# Calculated degree of spin polarisation near the Fermi level and mean nearest-neighbour distance of crystals that contain germanium

Here we look at 12 crystals that contain germanium. For each one, LDA calculations in VASP 6.6.1 gave the degree of spin polarisation near the Fermi level and mean nearest-neighbour distance shown in the table.

```
crystal      structure  degree of spin polarisation (%)  mean nearest-neighbour distance (Å)
MnGeO4            Cmmm                              5.2                                1.864
Mn6ZnGeC2       P4/mmm                             18.3                                2.009
CoRuSiGe        Pmn2_1                              6.8                                2.341
MnFeGe        P6_3/mmc                              3.6                                2.360
Mn2Co4GeSb        R-3m                             24.9                                2.407
Fe2Ni4SiGe      P4/mmm                             58.8                                2.444
Fe3Ge         P6_3/mmc                             24.9                                2.453
Mn3Ge       Cu3Au type                             63.1                                2.517
PrAlGe          I4_1md                             91.2                                2.665
NdAlGe          I4_1md                             91.8                                2.671
SmAlGe          I4_1md                             90.6                                2.675
Ce2SiGe         Pmn2_1                             36.8                                2.751
```

The degree of spin polarisation near the Fermi level ranges from 3.6 % for MnFeGe up to 91.8 % for NdAlGe. As a rule, the higher the degree of spin polarisation near the Fermi level, the larger the mean nearest-neighbour distance, though not without exceptions. One pair that goes against it is PrAlGe (degree of spin polarisation near the Fermi level 91.2 %, mean nearest-neighbour distance 2.665 Å) and Ce2SiGe (degree of spin polarisation near the Fermi level 36.8 %, mean nearest-neighbour distance 2.751 Å). PrAlGe has the higher degree of spin polarisation near the Fermi level, yet its mean nearest-neighbour distance is smaller. Mn6ZnGeC2 and MnFeGe also break the trend. Of the two, Mn6ZnGeC2 has the higher degree of spin polarisation near the Fermi level, 18.3 % compared with 3.6 %, yet its mean nearest-neighbour distance, 2.009 Å, is smaller than that of MnFeGe, 2.360 Å. The 3 crystals that contain aluminium have a mean degree of spin polarisation near the Fermi level of 91.2 %, the others one of 26.9 %.